### Calculated volume per atom and formation energy of crystals of four elements

This table gives volume per atom and formation energy for 10 crystals of four elements. None of these values are measured. They come from LDA calculations carried out in CP2K 2026.2.

| crystal | structure | volume per atom (Å³) | formation energy (eV/atom) |
|---|---|---|---|
| In8Sb3As4N | P3m1 | 28.17 | -0.029 |
| Ge2Bi2Te3S2 | Cm | 28.03 | -0.136 |
| Mg2SiGeAs4 | I-4 | 23.44 | -0.268 |
| Ga4SbAs2P | P-42m | 22.88 | -0.273 |
| Bi2Sb2Te3S3 | R3m | 27.73 | -0.275 |
| AlGaPN | P222_1 | 14.77 | -0.647 |
| Al3B3AsN5 | Amm2 | 11.32 | -0.725 |
| InCuSn2O6 | Amm2 | 13.07 | -1.178 |
| AlGaIn2O4 | P-3m1 | 11.92 | -2.063 |
| Sc2GaInO6 | R-3 | 11.11 | -2.907 |

Crystals with a higher formation energy mostly have a larger volume per atom as well, though this is a tendency and not a strict rule. The trend does not hold for Mg2SiGeAs4 and Bi2Sb2Te3S3. The formation energy is -0.268 eV/atom for Mg2SiGeAs4 and -0.275 eV/atom for Bi2Sb2Te3S3, while the volume per atom is 23.44 Å³ and 27.73 Å³ respectively, so the volume per atom of Mg2SiGeAs4 is smaller.